## Computed shear modulus and transverse speed of sound for crystals that contain zirconium

Calculation setup: PET-OMAD-S, code UPET. The table gives shear modulus and transverse speed of sound for 12 crystals that contain zirconium.

```
crystal            shear modulus (GPa)  transverse speed of sound (km/s)
ZrHfNbN3 (Imm2)                 139.52                             3.740
Zr5C2N3 (R-3m)                  146.65                             4.535
ZrNb2MoN4 (P-6m2)               148.79                             4.200
Zr5CN4 (C2/m)                   138.83                             4.370
ZrSiGeC (P3m1)                   39.34                             2.902
ZrNbN2 (C2/m)                   140.84                             4.203
Zr3HfGa2 (Fmm2)                  51.87                             2.489
ZrPd2Si2 (I4/mmm)                59.61                             2.777
Zr3TiH8 (I4/mmm)                 18.32                             1.845
Zr3Ru2WSi3 (Amm2)                98.25                             3.364
ZrInN2 (P4/mmm)                  90.72                             3.404
CaZrIr4 (Pmma)                   83.28                             2.383
```

The highest shear modulus in the table belongs to ZrNb2MoN4 (148.79 GPa), the lowest to Zr3TiH8 (18.32 GPa). Shear modulus tends to follow transverse speed of sound: the entries with a higher transverse speed of sound mostly show a higher shear modulus. ZrSiGeC goes against this: its transverse speed of sound is higher than that of CaZrIr4 (2.902 km/s against 2.383 km/s), yet its shear modulus is lower (39.34 GPa against 83.28 GPa). 6 of the crystals contain nitrogen. Their mean shear modulus is 134.22 GPa, compared with 58.45 GPa for the rest.